The table lists the change in volume per atom and density of states near the Fermi level of 11 point defects in crystals that contain germanium, calculated with PBE in GPAW.

\begin{tabular}{lrrrr}
\hline
crystal & crystal structure & defect & change in volume (\%) & DOS within 0.4 eV of the Fermi level (states/eV per atom) \\
\hline
MnGaGe & P4/nmm & 12.5\% Ti & 2.6 & 0.462 \\
VGe3 & Pm-3n & Si-doped, cell of 32 atoms & -0.7 & 0.632 \\
Si3Ge4Sn & P3m1 & Mn-doped, cell of 32 atoms & 0.3 & 0.145 \\
Si5Ge6Pb & P3m1 & 5\% Ga & 0.0 & 0.093 \\
CaAl2Ge2 & P-3m1 & Zn-doped, cell of 30 atoms & -0.1 & 0.142 \\
CdGeN2 & R3m & In-doped, cell of 28 atoms & 0.8 & 0.082 \\
Si7Ge & R3 & Sb-doped, cell of 32 atoms & 1.2 & 0.186 \\
Mg2ZnSi2GeP6 & Cm & 16.7\% S & 0.3 & 0.192 \\
NbGe2 & P6\_222 & 11.1\% Ta & 0.0 & 0.361 \\
Si2Ge3Sn & P3m1 & Ta-doped, cell of 24 atoms & -1.6 & 0.184 \\
TiSiGe & Imm2 & 11.1\% Al & 0.2 & 0.566 \\
\hline
\end{tabular}

Looking at the density of states near the Fermi level column, the highest value belongs to Si-doped VGe3 (0.632 states/eV per atom) and the lowest to In-doped CdGeN2 (0.082 states/eV per atom). In this table, no clear link between the change in volume per atom and the density of states near the Fermi level can be seen.